**Point defects in crystals that contain arsenic and their distance to the site's neighbours and change in volume per atom**

This section reports the distance to the site's neighbours and change in volume per atom of 9 point defects in crystals that contain arsenic. The values were computed at the PBEsol level using VASP 6.6.1.

| crystal | crystal structure | defect | mean distance to neighbours (Å) | change in volume (%) |
|---|---|---|---|---|
| GaIn2AsP2 | P3m1 | 12.5% Te | 2.789 | 3.9 |
| In5As4P | R3m | S-doped, cell of 30 atoms | 2.650 | 0.1 |
| SrCd2As2 | P-3m1 | Na-doped, +1.2% biaxial strain in the (0001) plane, cell of 30 atoms | 3.157 | 0.0 |
| Nb4AsP3 | Pmm2 | 6.25% Zr, −2% biaxial strain in the (001) plane | 2.587 | 0.9 |
| Ga2InSb2As | I-4m2 | Cd-doped, cell of 30 atoms | 2.731 | -1.0 |
| TaNbAs2 | Imm2 | 11.1% Ti, +0.5% biaxial strain in the (001) plane | 2.588 | 0.0 |
| Ga2InAs3 | Pmm2 | 8.33% C | 2.044 | -5.4 |
| InAs | I-4m2 | 25% Cd, −3% biaxial strain in the (001) plane | 2.604 | 0.0 |
| AlIn3AsP3 | P3m1 | 16.7% Si | 2.579 | 0.9 |

The distance to the site's neighbours and the change in volume per atom appear to vary independently of each other within this set. The mean change in volume per atom is 1.4 % for the 4 crystals that contain phosphorus. It is -1.3 % for all other crystals in the table. The change in volume per atom ranges from -5.4 % for Ga2InAs3 with 8.33% C to 3.9 % for GaIn2AsP2 with 12.5% Te.